## The elastic constant C12 and minimum optical phonon frequency of crystals that contain antimony

In this table you will find 8 crystals that contain antimony. I computed their elastic constant C12 and minimum optical phonon frequency with PBE, running SIESTA.

```json
[
  {"crystal": "Li2MgSb", "structure": "P4/mmm", "C12 (GPa)": 14.6, "min. optical phonon at Γ (cm⁻¹)": 144},
  {"crystal": "PdPtBiSb", "structure": "P3m1", "C12 (GPa)": 93.3, "min. optical phonon at Γ (cm⁻¹)": 75},
  {"crystal": "AlGaSbP", "structure": "R3m", "C12 (GPa)": 35.7, "min. optical phonon at Γ (cm⁻¹)": 69},
  {"crystal": "GaInSb2", "structure": "R-3m", "C12 (GPa)": 35.2, "min. optical phonon at Γ (cm⁻¹)": 61},
  {"crystal": "AlGa2SbP2", "structure": "P3m1", "C12 (GPa)": 45.1, "min. optical phonon at Γ (cm⁻¹)": 49},
  {"crystal": "AlGa2SbN2", "structure": "P3m1", "C12 (GPa)": 81.9, "min. optical phonon at Γ (cm⁻¹)": 44},
  {"crystal": "InAlSb2", "structure": "R3m", "C12 (GPa)": 27.1, "min. optical phonon at Γ (cm⁻¹)": 41},
  {"crystal": "Sr4Sb2O", "structure": "I4/mmm", "C12 (GPa)": 21.4, "min. optical phonon at Γ (cm⁻¹)": -30}
]
```

At one end of the range in elastic constant C12 stands PdPtBiSb with 93.3 GPa, at the other Li2MgSb with 14.6 GPa. Here elastic constant C12 and minimum optical phonon frequency do not follow each other in any obvious way. Negative numbers in the frequency column are not physical frequencies below zero. They stand for imaginary frequencies, and these indicate that the structure is unstable in this form.